This table covers density of states near the Fermi level and work function for 9 films with (100) faces. The numbers come from calculations. They were run in VASP 6.6.1 with PBEsol. A separate method was used for the structures. They were relaxed with PBE first.

```
crystal        crystal structure                    film  DOS within 0.2 eV of the Fermi level (states/eV per atom)  work function (eV)
Ti4CS(100)                 I-4m2                   6.7 Å                                                      0.836                 3.6
TiSi(100)                   Pnma                  13.1 Å                                                      0.565                 3.0
ScAg2(100)                     –  7 Å, Ag at the surface                                                      0.806                 3.7
WMoSi4(100)                 C2/m                  15.7 Å                                                      0.320                 4.5
PdPtSi2(100)              Pmn2_1                   7.1 Å                                                      0.380                 4.8
CoAuSi2(100)              Pmn2_1                   7.0 Å                                                      0.580                 4.8
NbNi3(100)                I4/mmm                   3.6 Å                                                      1.567                 4.6
CoNiSiGe(100)               P2_1                   9.2 Å                                                      0.625                 4.7
Ta3B2(100)                     –  9 Å, Ta at the surface                                                      0.527                 4.3
```

There is no clear trend between the density of states near the Fermi level and the work function. High and low values are mixed.